### Calculated band gaps of crystals of space group R3 that contain silicon

The table lists band gaps for 9 crystals of space group R3 that contain silicon, calculated with LAK in VASP. The crystal structures were relaxed beforehand with r2SCAN. The mean atomic mass is not a calculated result. It follows from the chemical formula.

| crystal | band gap (eV) | mean atomic mass (u) |
|---|---|---|
| SiGe7 | 0.000 | 67.06 |
| Co3IrSi4 | 0.000 | 60.17 |
| Co3PdSi4 | 0.000 | 49.44 |
| Cd2SiGeO6 | 2.985 | 42.15 |
| GaCuSiSnO6 | 0.219 | 37.61 |
| Si7Ge | 0.303 | 33.65 |
| Si6GeC | 0.000 | 31.64 |
| GaCuSi2O6 | 0.819 | 28.54 |
| Mg2SiGeO6 | 5.940 | 24.53 |

The table shows a tendency for the mean atomic mass to be lower in crystals whose band gap is larger. An exception is Cd2SiGeO6: its band gap is larger than that of Si6GeC (2.985 eV against 0.000 eV), but its mean atomic mass is higher (42.15 u against 31.64 u). Mean band gap: 2.491 eV for the 4 crystals that contain oxygen, 0.061 eV for the rest.